For each of 7 crystals of space group Pm that contain nitrogen, the table shows the shear modulus and formation energy. These are calculated values (PET-OMat-S, UPET).

| crystal | shear modulus (GPa) | formation energy (eV/atom) |
|---|---|---|
| In8As3N5 | 31.38 | 0.082 |
| Ga4SbAs2N | 36.78 | −0.125 |
| ZrSi2GeSn2N8 | 47.88 | −0.438 |
| TaNbVCN2 | 136.92 | −0.712 |
| TaNb3N4 | 51.13 | −0.770 |
| YScGa2N4 | 38.52 | −0.998 |
| Zr3HfNb2C3N3 | 148.63 | −1.260 |

On the whole, the shear modulus drops as the formation energy rises, though not in every case. TaNbVCN2 and YScGa2N4 are an exception. TaNbVCN2 has a higher formation energy than YScGa2N4 (−0.712 eV/atom and −0.998 eV/atom), but a higher shear modulus (136.92 GPa and 38.52 GPa).